Crystals of space group C222: minimum direct gap, Poisson's ratio and minimum optical phonon frequency

Each row is one of 6 crystals of space group C222. The columns give minimum direct gap, Poisson's ratio and minimum optical phonon frequency. Every value was calculated with PBEsol, using VASP.

| crystal | minimum direct gap (eV) | Poisson's ratio | min. optical phonon at Γ (cm⁻¹) |
|---|---|---|---|
| Cr2WSi6 | 0.426 | 0.2031 | 172 |
| WSi2O6 | 0.713 | 0.3929 | 60 |
| Al2SbAs | 1.045 | 0.2713 | 67 |
| AlGa2In3P6 | 1.156 | 0.2756 | 73 |
| ZrTi3O8 | 2.238 | 0.3811 | 81 |
| ZrHf2O6 | 4.671 | 0.4260 | 28 |

- Cr2WSi6 has the highest minimum optical phonon frequency in the table: 172 cm⁻¹. ZrHf2O6 has the lowest: 28 cm⁻¹.
- The trend is negative. A higher minimum optical phonon frequency usually comes with a lower Poisson's ratio.
- The trend fails for ZrTi3O8 and Al2SbAs. By minimum optical phonon frequency, ZrTi3O8 is ahead: 81 cm⁻¹ against 67 cm⁻¹. By Poisson's ratio, the result is higher for ZrTi3O8: 0.3811 against 0.2713.